### Crystals of space group R-3 compared by degree of spin polarisation near the Fermi level and density

For 8 crystals of space group R-3, the degree of spin polarisation near the Fermi level and density were calculated with PBEsol in VASP 6.6.1, and the results are collected below.

| crystal | degree of spin polarisation (%) | density (g/cm³) |
|---|---|---|
| BaSc2FeO6 | 100 | 4.840 |
| NbMnB2O6 | 100 | 4.473 |
| La2MnFeO6 | 100 | 6.925 |
| Ba2SrRuO6 | 90 | 6.096 |
| La2MnCoO6 | 80 | 7.173 |
| Ba2LaIrO6 | 78 | 7.554 |
| Ti3VS6 | 16 | 3.891 |
| TiCrO3 | 2 | 5.016 |

Averaged over the 3 crystals that contain manganese, the degree of spin polarisation near the Fermi level comes to 93 %. For the remaining crystals the mean is 57 %. For these crystals, there is no evident connection between the density and the degree of spin polarisation near the Fermi level.